## Table of mean nearest-neighbour distance and density of states near the Fermi level for crystals that contain tantalum

This table covers mean nearest-neighbour distance and density of states near the Fermi level for 11 crystals that contain tantalum. The numbers come from calculations. They were run in VASP with PBE+D3(BJ). The atomic mass values are not results of the calculations. They follow from the composition in the formula.

```
crystal	structure	mean nearest-neighbour distance (Å)	mean atomic mass (u)	DOS within 0.2 eV of the Fermi level (states/eV per atom)
TaSbAs2Cl2	P3m1	2.6839	87.24	0.777
TaSbAs2I2	P-6m2	2.8892	117.73	0.751
TaPtSe4	P2/m	2.5561	115.32	0.551
TaWSe2S2	C2/m	2.4789	97.81	0.491
TaAsCl	P-6m2	2.6198	97.11	0.458
TaPtAs2I2	Pm	2.6274	129.95	0.404
Ti2TaSe2S4	P-3m1	2.4529	62.54	0.344
TaWMoS6	Cm	2.4115	72.57	0.323
TaSnS4	P3m1	2.5177	71.32	0.323
TaPtAs2Cl2	Pm	2.4865	99.46	0.288
KYTiTaO6	P4mm	2.1035	45.28	0.281
```

The density of states near the Fermi level and the mean nearest-neighbour distance tend to rise together. A higher density of states near the Fermi level usually comes with a larger mean nearest-neighbour distance. Some crystals may not follow. An exception is TaPtSe4 compared with TaPtAs2I2. Its density of states near the Fermi level is higher: 0.551 states/eV per atom versus 0.404 states/eV per atom. Its mean nearest-neighbour distance is smaller: 2.5561 Å versus 2.6274 Å. The top value of the density of states near the Fermi level belongs to TaSbAs2Cl2: 0.777 states/eV per atom. The bottom value belongs to KYTiTaO6: 0.281 states/eV per atom.